I run HSEsol calculations in VASP for 6 films with (110) faces that contain sulfur, and the table shows the resulting electron affinity, minimum direct gap and ionisation energy. The structures come from an earlier relaxation with PBEsol, not with the method used here.

| crystal | crystal structure | film | electron affinity (eV) | minimum direct gap (eV) | ionisation energy (eV) |
|---|---|---|---|---|---|
| Pb2SeS(110) | P4/mmm | 6.0 Å | 2.949 | 1.81 | 4.758 |
| PbS(110) | rock salt | 12.5 Å | 3.423 | 1.53 | 4.954 |
| Zn5Te2S3(110) | – | 10 Å, Te at the surface | 3.162 | 2.18 | 5.142 |
| Zn5Se2S3(110) | – | 10 Å, Se at the surface | 3.206 | 3.18 | 6.385 |
| ZnS(110) | – | 10 Å, S at the surface | 3.216 | 3.57 | 6.790 |
| SiS2(110) | I-42d | 11.7 Å | 4.077 | 3.46 | 7.497 |

The minimum direct gap is largest for ZnS(110), at 3.57 eV, and smallest for PbS(110), at 1.53 eV. On the whole, the ionisation energy rises with the minimum direct gap: where the minimum direct gap is larger, the ionisation energy tends to be higher too. Against this tendency, Pb2SeS(110) has a larger minimum direct gap than PbS(110) (1.81 eV against 1.53 eV) and yet a lower ionisation energy (4.758 eV against 4.954 eV).